### A computational survey of Young's modulus, band gap and longitudinal speed of sound in crystals that contain nitrogen

Calculated values of the Young's modulus, band gap and longitudinal speed of sound are presented for 13 crystals that contain nitrogen. The calculations were carried out with VASP 6.6.1 at the r2SCAN level. The mean atomic mass requires no calculation, as it is fixed by the chemical formula.

```
crystal   structure  mean atomic mass (u)  Young's modulus (GPa)  band gap (eV)  longitudinal speed of sound (km/s)
In6AsN5        P31m                  69.5                 127.96           0.00                                 5.2
Ga3As2N      Cmc2_1                  62.2                 152.39           1.12                                 5.6
AlGaPN         Pmm2                  35.4                 187.73           0.00                                 7.6
YGa2InN4       P2/m                  49.9                 201.93           0.67                                 6.3
Zr2HfAlN       Cmcm                  80.4                 244.55           0.00                                 6.0
AlGa2N3       I-4m2                  34.7                 295.46           2.90                                 8.3
Hf3InN4       Pm-3m                  88.3                 323.78           0.00                                 5.8
Sc2GaN3      I4/mmm                  33.6                 356.41           0.85                                 8.9
ZrCrN2       P4/mmm                  42.8                 380.65           0.00                                 8.2
Sc2AlN3        Immm                  26.5                 393.55           0.88                                10.3
Zr2CN          Pmmn                  52.1                 439.74           0.00                                 8.4
MoN         WC type                  55.0                 466.33           0.00                                 8.2
TiMoN2         Pmm2                  43.0                 591.03           0.00                                 9.5
```

- Values of the Young's modulus range from 127.96 GPa for In6AsN5 to 591.03 GPa for TiMoN2.
- On the whole, the data show a positive tendency, with a higher Young's modulus mostly found alongside a higher longitudinal speed of sound.
- One exception is Sc2GaN3 relative to MoN. The longitudinal speed of sound is 8.9 km/s for Sc2GaN3 and 8.2 km/s for MoN, but the Young's modulus of Sc2GaN3, 356.41 GPa, is lower than the 466.33 GPa of MoN.